**Table of density, band gap and mean nearest-neighbour distance for crystals of space group R-3m that contain sulfur**

Using GPAW 26.7.0, the density, band gap and mean nearest-neighbour distance of the 9 crystals of space group R-3m that contain sulfur collected in this table were computed with r2SCAN+D3(BJ). The column of mean atomic masses is derived from the formulas rather than computed.

```json
[
  {"crystal": "TiS2", "density (g/cm³)": 3.0, "band gap (eV)": 0.155, "mean atomic mass (u)": 37.3, "mean nearest-neighbour distance (Å)": 2.4165},
  {"crystal": "CuS2", "density (g/cm³)": 4.4, "band gap (eV)": 0.000, "mean atomic mass (u)": 42.6, "mean nearest-neighbour distance (Å)": 2.3302},
  {"crystal": "GaS", "density (g/cm³)": 3.9, "band gap (eV)": 1.978, "mean atomic mass (u)": 50.9, "mean nearest-neighbour distance (Å)": 2.3384},
  {"crystal": "NbS2", "density (g/cm³)": 4.4, "band gap (eV)": 0.000, "mean atomic mass (u)": 52.3, "mean nearest-neighbour distance (Å)": 2.4710},
  {"crystal": "Sb2S3", "density (g/cm³)": 4.7, "band gap (eV)": 0.526, "mean atomic mass (u)": 67.9, "mean nearest-neighbour distance (Å)": 2.7006},
  {"crystal": "NaBiS2", "density (g/cm³)": 5.3, "band gap (eV)": 1.808, "mean atomic mass (u)": 74.0, "mean nearest-neighbour distance (Å)": 2.8429},
  {"crystal": "TaS2", "density (g/cm³)": 6.9, "band gap (eV)": 0.000, "mean atomic mass (u)": 81.7, "mean nearest-neighbour distance (Å)": 2.4651},
  {"crystal": "Bi2S3", "density (g/cm³)": 6.6, "band gap (eV)": 0.973, "mean atomic mass (u)": 102.8, "mean nearest-neighbour distance (Å)": 2.7735},
  {"crystal": "Bi2TeS2", "density (g/cm³)": 7.1, "band gap (eV)": 1.369, "mean atomic mass (u)": 121.9, "mean nearest-neighbour distance (Å)": 2.8437}
]
```

Crystals with a higher mean atomic mass tend to have a larger mean nearest-neighbour distance as well. An exception is TaS2: its mean atomic mass (81.7 u) is higher than that of Sb2S3 (67.9 u), yet its mean nearest-neighbour distance, 2.4651 Å, is smaller than that of Sb2S3 (2.7006 Å). With 2.8437 Å, Bi2TeS2 shows the largest mean nearest-neighbour distance in the table, while the smallest mean nearest-neighbour distance, 2.3302 Å, belongs to CuS2.